Below are 11 crystals that contain antimony. The columns give their effective electron mass and formation energy. These values come from PBE calculations in VASP.

```
crystal,electron mass (mₑ),formation energy (eV/atom)
Al3In3SbAs3P2 (P31m),0.1,-0.309
Bi2Sb2Te5Se (Cm),0.1,-0.199
BiSb3Te4Se2 (Cm),0.1,-0.195
Ge2BiSbSe5 (Cm),0.2,-0.246
BiSb3PClO4 (Cm),0.3,-0.912
B5Sb3As2 (R3m),0.3,0.278
NaLiNbSbS6 (R3),0.3,-0.713
Al4SbAsP2 (R3m),0.3,-0.419
Al8In2Sb2As3P5 (Cm),0.4,-0.393
Na6BiSbO8 (P2),0.4,-1.527
Na2BiSbO4 (C2),0.4,-1.450
```

The highest formation energy belongs to B5Sb3As2, with 0.278 eV/atom. The lowest belongs to Na6BiSbO8, with -1.527 eV/atom. Crystals with a larger effective electron mass mostly have a lower formation energy. This is a tendency, not a strict rule. An exception: B5Sb3As2 has an effective electron mass of 0.3 mₑ, above the 0.1 mₑ of Al3In3SbAs3P2. Its formation energy, 0.278 eV/atom, is higher than the -0.309 eV/atom of Al3In3SbAs3P2. Al8In2Sb2As3P5 and BiSb3PClO4 are also an exception. Al8In2Sb2As3P5 has the larger effective electron mass, with 0.4 mₑ against 0.3 mₑ. Yet its formation energy is higher, with -0.393 eV/atom against -0.912 eV/atom. Consider the 3 crystals that contain oxygen. On average their formation energy is -1.296 eV/atom. The other crystals average -0.274 eV/atom.